Overview of point defects in crystals that contain carbon with calculated substitution energy and distance to the site's neighbours

Below are 8 point defects in crystals that contain carbon, each with its substitution energy and distance to the site's neighbours as calculated with PBEsol in the unnamed code.

| crystal | crystal structure | defect | substitution energy (eV) | mean distance to neighbours (Å) |
|---|---|---|---|---|
| Zr3CN | R-3 | Hf-doped, cell of 30 atoms | 0.01 | 2.265 |
| Hf3CN2 | Immm | B-doped, cell of 30 atoms | 0.77 | 2.283 |
| Y2CO | R-3m | F-doped, cell of 28 atoms | 0.34 | 2.567 |
| Ta6AlSiC4 | P-6m2 | O-doped, cell of 48 atoms | -1.21 | 2.283 |
| Si3GeC2 | Cmc2_1 | P-doped, cell of 24 atoms | -0.53 | 2.272 |
| Hf4WC5 | R-3m | Ti-doped, cell of 30 atoms | 0.32 | 2.230 |
| W2C | Pbcn | B-doped, cell of 24 atoms | -0.18 | 2.134 |
| TiVRuC | P-3m1 | B-doped, cell of 32 atoms | 1.50 | 2.123 |

Sorting by substitution energy leaves the distance to the site's neighbours without a recognizable pattern. The largest distance to the site's neighbours belongs to F-doped Y2CO (2.567 Å), the smallest to B-doped TiVRuC (2.123 Å).

The report treats the defects as neutral and takes the pure elements as the source and sink of exchanged atoms.